# Point defects in crystals that contain phosphorus: maximum shift of a host atom, density of states near the Fermi level and defect formation energy

Below are maximum shift of a host atom, density of states near the Fermi level and defect formation energy of 7 point defects in crystals that contain phosphorus. The values come from PBEsol calculations run in the unnamed code.

```
crystal      crystal structure                                                                                       defect  max. shift of a host atom (Å)  DOS within 0.4 eV of the Fermi level (states/eV per atom)  defect formation energy (eV)
AlGa3P2N2                 P3m1  Al-on-Ga antisite (site 1 of 3), +2.4% biaxial strain in the (0001) plane, cell of 32 atoms                          0.058                                                       0.07                          −1.1
Ta2BP                     R-3m                                                             O interstitial, cell of 29 atoms                          0.171                                                       0.35                          −0.7
Ga4In2Sb3P3               Pmm2                                            Ga-on-Sb antisite (site 2 of 2), cell of 24 atoms                          0.238                                                       0.17                           0.8
Ta2Mo2AsP3                  Cm                                             As-on-P antisite (site 3 of 3), cell of 24 atoms                          0.054                                                       0.36                           0.9
TaNbP2                    Imm2                                                             P interstitial, cell of 33 atoms                          0.287                                                       0.33                           3.2
TaNbAsP                   Imm2                                                                  P vacancy, cell of 35 atoms                          0.055                                                       0.32                           4.7
ThAgPO                  P4/nmm                                                                 Th vacancy, cell of 31 atoms                          0.228                                                       0.36                           7.6
```

Maximum shift of a host atom is largest for the P interstitial in TaNbP2, at 0.287 Å, and smallest for the As-on-P antisite in Ta2Mo2AsP3, at 0.054 Å. Sorting by maximum shift of a host atom gives no recognisable pattern in density of states near the Fermi level.

Defects here carry no charge. Energies are given for atoms exchanged with the pure elements.